Using PBE in ABINIT 10.8.3, we obtain the maximum atomic spin moment and density of states near the Fermi level of 6 crystals that contain nitrogen. The table below lists the results. For the structures, we rely on a prior relaxation with PBEsol.

<table>
<tr><th>crystal</th><th>max. spin moment of an atom (μB)</th><th>DOS within 0.2 eV of the Fermi level (states/eV per atom)</th></tr>
<tr><td>CrN (rock salt)</td><td>2.158</td><td>1.19</td></tr>
<tr><td>Co2IN (P3m1)</td><td>0.001</td><td>1.07</td></tr>
<tr><td>TiVCN (P3m1)</td><td>0.001</td><td>0.96</td></tr>
<tr><td>ZrVN2 (P-3m1)</td><td>0.643</td><td>0.61</td></tr>
<tr><td>Cr2WMoN4 (Pmm2)</td><td>1.477</td><td>0.55</td></tr>
<tr><td>Hf2Ru3N5 (I4/mmm)</td><td>0.492</td><td>0.52</td></tr>
</table>

Across the table, the maximum atomic spin moment gives no clear indication of the density of states near the Fermi level.